**Crystals of space group P3m1 compared by net spin moments per atom**

Here we compare 8 crystals of space group P3m1. We calculate their net spin moments per atom with BLYP, using SIESTA 5.4.2. Before these calculations, we relax the crystal structures with PBEsol. The column of mean atomic mass needs no calculation. We read it off the formula.

| crystal | mean atomic mass (u) | net moment per atom (μB) |
|---|---|---|
| ZrHfVSe6 | 88.28 | 0.2 |
| ZrHfVS6 | 57.00 | 0.2 |
| CoNiRu2 | 79.94 | 0.4 |
| ZrHfVO6 | 46.29 | 0.1 |
| Fe3CoPt2 | 102.77 | 1.7 |
| Fe3CoNi2 | 57.31 | 1.5 |
| Fe3CoPd2 | 73.22 | 1.7 |
| Zn3CuO4 | 40.46 | 0.0 |

Crystals with a larger net spin moment per atom mostly have a higher mean atomic mass as well. Fe3CoNi2 and ZrHfVSe6 break the tendency. The net spin moment per atom is larger for Fe3CoNi2 (1.5 μB, against 0.2 μB), while the mean atomic mass is lower for Fe3CoNi2 (57.31 u, against 88.28 u). Splitting the table, we find a mean net spin moment per atom of 1.6 μB among the 3 crystals that contain iron and 0.2 μB among the remaining ones.